# Crystals of space group P6_3mc that contain sulfur: density and mean nearest-neighbour distance

The table below gives the calculated density and mean nearest-neighbour distance of 9 crystals of space group P6_3mc that contain sulfur, obtained with PET-MAD-S 1.6 in UPET 0.3.1.

```
crystal  density (g/cm³)  mean nearest-neighbour distance (Å)
CuCSN                3.0                                 1.47
ZnS                  4.1                                 2.33
Zn2TeS               5.0                                 2.42
MgCd2S3              3.9                                 2.50
CdS                  4.7                                 2.54
HgS                  7.4                                 2.57
Cd2SeS               5.2                                 2.57
Hg2SeS               7.6                                 2.60
Cd2TeS               5.3                                 2.62
```

The highest density belongs to Hg2SeS (7.6 g/cm³), the lowest density to CuCSN (3.0 g/cm³). The density generally follows the mean nearest-neighbour distance: where one is larger, the other is usually higher. Compare MgCd2S3 and ZnS: 2.50 Å against 2.33 Å for the mean nearest-neighbour distance, but 3.9 g/cm³ against 4.1 g/cm³ for the density, so the density of MgCd2S3 is lower despite its larger mean nearest-neighbour distance. The density increases step by step along ZnS 4.1 g/cm³, CdS 4.7 g/cm³, HgS 7.4 g/cm³, in which only one element changes down its group.